Below are 8 films with (11-20) faces that contain selenium with their mean nearest-neighbour distance, ionisation energy and band gap. Each value was calculated in VASP 6.6.1 with LDA.

```
crystal	crystal structure	film	mean nearest-neighbour distance (Å)	ionisation energy (eV)	band gap (eV)
CdHgTeSe(11-20)	P3m1	6.6 Å	2.620	5.66	1.240
YAgSe2(11-20)	P3m1	8.3 Å	2.591	5.38	1.645
Mg4Se3S(11-20)	R3m	8.2 Å	2.450	6.48	2.818
Mg2SeS(11-20)	R3m	14.2 Å	2.426	6.39	2.803
Zn2TeSe(11-20)	P3m1	6.1 Å	2.419	5.81	2.040
Zn5TeSe4(11-20)	R3m	8.0 Å	2.392	5.68	1.763
Zn4SeS3(11-20)	P3m1	9.5 Å	2.273	6.09	2.330
LiBSe2(11-20)	P3m1	5.3 Å	2.065	5.25	0.999
```

Knowing the mean nearest-neighbour distance of a crystal here does not help predict its ionisation energy. CdHgTeSe(11-20) has the largest mean nearest-neighbour distance in the table, 2.620 Å. LiBSe2(11-20) has the smallest mean nearest-neighbour distance, 2.065 Å.